This table covers 10 crystals that contain aluminium. It shows volume per atom and minimum direct gap. These were computed with rSCAN, using GPAW 26.7.0. Unlike the other columns, the mean atomic mass is not computed. The formula gives it.

| crystal | structure | volume per atom (Å³) | mean atomic mass (u) | minimum direct gap (eV) |
|---|---|---|---|---|
| AlSb | wurtzite | 29.40 | 74.37 | 1.383 |
| Al2InSbAs2 | I-4m2 | 26.71 | 73.40 | 1.101 |
| AlGa3P4 | Amm2 | 20.53 | 45.01 | 1.957 |
| ZrAl2PbO6 | I-42m | 10.34 | 44.84 | 3.051 |
| AlInCu2O4 | P-3m1 | 11.76 | 41.61 | 1.855 |
| LuAl2GaO6 | Cm | 11.19 | 39.47 | 3.996 |
| YAlN2 | P3m1 | 14.15 | 35.98 | 2.954 |
| AlP | wurtzite | 20.50 | 28.98 | 2.892 |
| ScAl2GaO6 | Cm | 10.65 | 26.46 | 4.635 |
| Al3P2N | P3m1 | 16.86 | 26.15 | 0.575 |

ScAl2GaO6 has the largest minimum direct gap, at 4.635 eV. Al3P2N has the smallest, at 0.575 eV. As a rule, a larger minimum direct gap comes with a smaller volume per atom. The rule is not strict.

The tendency does not hold for AlSb and Al3P2N. The minimum direct gap is 1.383 eV for AlSb and 0.575 eV for Al3P2N. The volume per atom is 29.40 Å³ for AlSb and 16.86 Å³ for Al3P2N, so larger for AlSb. Consider the 4 crystals that contain oxygen. On average their minimum direct gap is 3.384 eV. The remaining crystals average 1.810 eV.

Calculations of this kind leave one question open: can all these crystals be made? Some exist only on paper.